## Summary of minimum direct gaps across crystals of four elements

I've put the minimum direct gaps of 10 crystals of four elements into the table below. The figures come from rSCAN calculations run in VASP. I should mention that the crystal structures were relaxed beforehand with PBE, not with the method used here. The mean atomic masses come straight from the chemical formulae rather than from the calculations.

| crystal | structure | minimum direct gap (eV) | mean atomic mass (u) |
|---|---|---|---|
| La2LuYO6 | P3m1 | 4.030 | 64 |
| LaAl2BiO6 | P4/mmm | 3.565 | 50 |
| ZnCdSeS | Cm | 1.454 | 72 |
| HfTi2GeO8 | Cm | 2.920 | 40 |
| ZrAl2PbO6 | R32 | 3.161 | 45 |
| SrMgTi2O6 | I4mm | 2.928 | 30 |
| LaSc2BiO6 | P4/mmm | 2.142 | 53 |
| GaIn2BN4 | Cm | 0.618 | 46 |
| Sr2ZrTiO6 | P4/mmm | 2.837 | 41 |
| MgZnSeS | R3m | 1.471 | 50 |

The minimum direct gap and the mean atomic mass seem to vary quite independently of each other in these crystals. If you take the 7 crystals that contain oxygen, their mean minimum direct gap comes to 3.083 eV, against 1.181 eV for the remainder. Of all the crystals here, La2LuYO6 has the largest minimum direct gap (4.030 eV) and GaIn2BN4 the smallest (0.618 eV). The minimum direct gap hardly differs between ZnCdSeS (1.454 eV) and MgZnSeS (1.471 eV), whereas the mean atomic mass does: 72 u for ZnCdSeS, 50 u for MgZnSeS.